**Calculated work function and density of states near the Fermi level of films that contain ruthenium**

This table lists 10 films that contain ruthenium with their work function and density of states near the Fermi level. All values were calculated with PBEsol in GPAW. The geometries come from an earlier relaxation with PBE.

| crystal | crystal structure | film | work function (eV) | DOS within 0.2 eV of the Fermi level (states/eV per atom) |
|---|---|---|---|---|
| PdRuSi4(11-20) | R-3m | 6.1 Å | 4.764 | 0.443 |
| LiGa2Ru(110) | – | 11 Å, Ga at the surface | 4.298 | 0.462 |
| Mn2RuSi(110) | F-43m | 4.1 Å | 4.403 | 0.794 |
| Al2CoRu(110) | Heusler | 8.3 Å | 4.844 | 0.910 |
| AlRu(110) | CsCl type | 6.4 Å | 4.796 | 1.002 |
| Ni5Ru3W2(110) | – | 9 Å, W at the surface | 4.795 | 1.320 |
| RhRu2(10-11) | CdI2 type | 11.0 Å | 4.736 | 1.321 |
| IrRu(110) | P4/mmm | 9.6 Å | 5.323 | 1.327 |
| Pd2Pt2Ru(100) | – | 8 Å, Ru at the surface | 5.087 | 1.615 |
| NiRu(110) | – | 9 Å, Ru at the surface | 4.967 | 1.615 |

Sorting by density of states near the Fermi level brings out a trend: the work function is mostly larger where the density of states near the Fermi level is higher, even if not in every case. Not every pair follows this. RhRu2(10-11) has a higher density of states near the Fermi level than Al2CoRu(110), 1.321 states/eV per atom against 0.910 states/eV per atom, yet its work function is smaller: 4.736 eV against 4.844 eV. The largest work function in the table belongs to IrRu(110), at 5.323 eV, and the smallest to LiGa2Ru(110), at 4.298 eV.